Computed product of resistivity and mean free path, Drude plasma energy and density of states near the Fermi level for crystals of space group I-4m2

This table covers 9 crystals of space group I-4m2. The product of resistivity and mean free path, Drude plasma energy and density of states near the Fermi level shown for each were computed with PBEsol, and the runs were done in VASP.

| crystal | resistivity × mean free path (×10⁻¹⁶ Ω m²) | Drude plasma energy (eV) | DOS within 0.2 eV of the Fermi level (states/eV per atom) |
|---|---|---|---|
| Zr2Mo2CN | 13.3 | 3.1 | 0.8 |
| CoNiCuMo | 9.4 | 4.2 | 0.8 |
| ZrCoNiSi2 | 10.3 | 4.5 | 0.7 |
| FeCoPt2 | 9.1 | 5.0 | 0.9 |
| HfPtRuSi2 | 13.1 | 5.0 | 0.4 |
| SrCuAuGe2 | 13.7 | 5.7 | 0.3 |
| SrCuAgGe2 | 13.6 | 5.7 | 0.3 |
| CoNiCu2 | 7.3 | 5.8 | 1.2 |
| CuAg2Sn | 12.3 | 6.6 | 0.3 |

On the whole, a higher density of states near the Fermi level goes with a smaller product of resistivity and mean free path, but not in every case. The trend does not hold for Zr2Mo2CN and CuAg2Sn. With 0.8 states/eV per atom against 0.3 states/eV per atom, Zr2Mo2CN has the higher density of states near the Fermi level, and still its product of resistivity and mean free path, at 13.3 ×10⁻¹⁶ Ω m², is larger than that of CuAg2Sn, at 12.3 ×10⁻¹⁶ Ω m². The mean density of states near the Fermi level is 0.9 states/eV per atom for the 4 crystals that contain cobalt and 0.4 states/eV per atom for all others.